# Crystals of four elements: minimum direct gaps

For this exercise I calculated the minimum direct gaps of 9 crystals of four elements with HSE06, running the unnamed code, and collected the results in the table below. For the structures themselves I relied on a prior relaxation with r2SCAN. The mean atomic mass column is taken from the formula, not from the calculations.

| crystal | structure | minimum direct gap (eV) | mean atomic mass (u) |
|---|---|---|---|
| BaTiAg2S4 | I222 | 1.26 | 66.1 |
| LaScAl2O6 | P-3m1 | 5.21 | 33.4 |
| Li4TiCO6 | C2 | 6.12 | 15.3 |
| Zn3Hg2SeS4 | R3m | 1.28 | 80.5 |
| Zn3Hg3Se2S4 | P3m1 | 1.23 | 90.3 |
| BaNa2SiSe4 | I-42m | 3.17 | 65.9 |
| NaGa2CuTe4 | I-42m | 0.71 | 92.0 |
| SiSn2PbO8 | Cmmm | 1.96 | 50.1 |
| Sc4InBAs6 | P3m1 | 0.33 | 62.9 |

The minimum direct gap ranges from 0.33 eV for Sc4InBAs6 up to 6.12 eV for Li4TiCO6. A higher mean atomic mass tends to come with a smaller minimum direct gap here, although the pattern is not strict. Not every pair fits. The minimum direct gap of Zn3Hg2SeS4 is larger than that of Sc4InBAs6 (1.28 eV against 0.33 eV), although the mean atomic mass of Zn3Hg2SeS4 is higher (80.5 u against 62.9 u). Averaged over the 3 crystals that contain oxygen, the minimum direct gap is 4.43 eV, against 1.33 eV for the rest.

Keep in mind that these calculations say nothing about whether each crystal can actually be made. Some are known only on paper.